**Crystals of two elements: density of states near the Fermi level and mean nearest-neighbour distance**

For each of 16 crystals of two elements, the table gives density of states near the Fermi level and mean nearest-neighbour distance. Values are results of r2SCAN+rVV10 calculations carried out with VASP.

```
crystal	structure	DOS within 0.2 eV of the Fermi level (states/eV per atom)	mean nearest-neighbour distance (Å)
SnAs	rock salt	0.305	2.8652
SnSe	P4_2/mmc	0.530	2.7887
GaBi	zinc blende	0.067	2.7437
ScSe	NiAs type	0.626	2.7407
VAl3	I4/mmm	0.213	2.6423
WSi2	I4/mmm	0.069	2.5880
MoAs	I4_1md	0.654	2.5464
SiSn	P3m1	0.138	2.5194
PtSi	Pnma	0.215	2.4181
Ni3Se2	R32	0.412	2.3477
ReCl6	R-3	0.507	2.2836
NbN	WC type	0.083	2.2272
IrO2	rutile	0.478	1.9621
RuB2	Pmmn	0.195	1.9337
NiO2	I4_1/amd	0.571	1.8286
SnC3	Imm2	0.205	1.6823
```

No clear dependence of the mean nearest-neighbour distance on the density of states near the Fermi level can be read from the table. The highest density of states near the Fermi level in the table belongs to MoAs (0.654 states/eV per atom), the lowest to GaBi (0.067 states/eV per atom).